The following table contains the calculated elastic constant C11 and formation energy for 6 crystals that contain sulfur. All values were obtained with PBE in the unnamed plane-wave code.

\begin{tabular}{lrrr}
\hline
crystal & structure & C11 (GPa) & formation energy (eV/atom) \\
\hline
Zn3Cd3TeSe3S2 & P31m & 74.5 & -0.62 \\
CdS & wurtzite & 77.8 & -0.66 \\
AlCuSeS & R3m & 125.6 & -0.66 \\
ScBS3 & R-3c & 137.6 & -1.07 \\
LaHS & P4/nmm & 144.2 & -1.56 \\
ZrSO & P2\_13 & 199.2 & -2.51 \\
\hline
\end{tabular}

The highest formation energy in the set belonged to Zn3Cd3TeSe3S2, at −0.62 eV/atom, while ZrSO had the lowest formation energy, at −2.51 eV/atom. When the crystals were compared pairwise, the one with the higher elastic constant C11 usually had the lower formation energy.